Calculated band gap, density and elastic constant C12 of crystals of space group R-3m

We calculated the band gap, density and elastic constant C12 of 9 crystals of space group R-3m at the r2SCAN+rVV10 level with the unnamed plane-wave code. The values are listed in the table below.

| crystal | band gap (eV) | density (g/cm³) | C12 (GPa) |
|---|---|---|---|
| Cu3AgO2 | 0.93 | 6.595 | 73 |
| BaHgO2 | 2.86 | 6.569 | 34 |
| ZnCl2 | 4.96 | 3.600 | 33 |
| CoCl2 | 1.51 | 3.503 | 30 |
| NiCl2 | 2.21 | 3.646 | 30 |
| Ge2SeS | 0.00 | 5.167 | 27 |
| CdCl2 | 4.10 | 4.114 | 23 |
| Bi2Te2Se | 0.51 | 7.579 | 20 |
| CdI2 | 2.69 | 5.648 | 17 |

Within this set, the elastic constant C12 shows no systematic dependence on the band gap. Across the table, the elastic constant C12 is highest for Cu3AgO2 (73 GPa) and lowest for CdI2 (17 GPa).